### Calculated mean nearest-neighbour distance and net spin moment per atom of crystals of three elements

Below are 14 crystals of three elements. The mean nearest-neighbour distance and net spin moment per atom shown for them are rSCAN results from VASP.

| crystal | structure | mean nearest-neighbour distance (Å) | net moment per atom (μB) |
|---|---|---|---|
| Fe3Co2Pt | P-3m1 | 2.45 | 2.3 |
| NdAu2Ge2 | I4/mmm | 2.70 | 0.7 |
| MnPd2Sb | Heusler | 2.79 | 1.1 |
| VPtSi | half-Heusler | 2.51 | 0.3 |
| NdAu2Sn2 | I4/mmm | 2.90 | 0.7 |
| CoNiRu2 | P4/mmm | 2.51 | 0.6 |
| CrAgO2 | R-3m | 2.02 | 0.8 |
| VWSb2 | P-6m2 | 2.72 | 0.3 |
| FeSbO3 | P4mm | 1.95 | 1.0 |
| LiCoO2 | P4/mmm | 1.88 | 0.8 |
| EuRhGe3 | I4mm | 2.57 | 1.4 |
| MnCo2Sn | Heusler | 2.57 | 1.3 |
| VSnO4 | Pnc2 | 1.90 | 0.2 |
| LaFe3Si2 | P6/mmm | 2.54 | 0.0 |

Does the net spin moment per atom follow the mean nearest-neighbour distance? In this table, not in any clear way. Fe3Co2Pt has the largest net spin moment per atom here, 2.3 μB. LaFe3Si2 has the smallest, 0.0 μB. Compare MnCo2Sn and LaFe3Si2. Their mean nearest-neighbour distance is nearly the same, 2.57 Å and 2.54 Å. Their net spin moment per atom is clearly different, 1.3 μB and 0.0 μB. Group the crystals. The 3 that contain vanadium have a mean net spin moment per atom of 0.3 μB. The remaining ones have a mean of 1.0 μB.